## Overview of elastic constant C13, volume per atom, lattice parameter c and minimum optical phonon frequency in crystals of space group P4mm that contain nitrogen

Below are the elastic constant C13, volume per atom, lattice parameter c and minimum optical phonon frequency of 9 crystals of space group P4mm that contain nitrogen. All values come from PBEsol calculations run in the unnamed code.

| crystal | C13 (GPa) | volume per atom (Å³) | c (Å) | min. optical phonon at Γ (cm⁻¹) |
|---|---|---|---|---|
| Ti2TaWN2 | 167.42 | 12.03 | 7.78 | 78.0 |
| Ti3VCN3 | 134.53 | 9.21 | 8.37 | 185.5 |
| Ti3NbCN3 | 115.96 | 9.77 | 8.53 | 160.8 |
| TiNbCN | 121.93 | 10.23 | 8.67 | 142.7 |
| ZrTi2NbN4 | 130.12 | 10.30 | 8.68 | 148.4 |
| ZrTiNb2N4 | 126.63 | 10.58 | 8.78 | 98.5 |
| TiTaNb2N4 | 185.62 | 10.23 | 8.79 | 93.4 |
| HfTaNb2N4 | 185.97 | 10.72 | 8.94 | 66.0 |
| ZrTaNb2N4 | 190.18 | 10.80 | 8.95 | 67.3 |

ZrTaNb2N4 shows the highest elastic constant C13 in the table (190.18 GPa). The lowest elastic constant C13 belongs to Ti3NbCN3 (115.96 GPa). There is an inverse tendency: where the minimum optical phonon frequency is higher, the elastic constant C13 is usually lower. The tendency does not hold for Ti3VCN3 and TiNbCN. Although Ti3VCN3 has a higher minimum optical phonon frequency (185.5 cm⁻¹ against 142.7 cm⁻¹), its elastic constant C13 is higher (134.53 GPa against 121.93 GPa).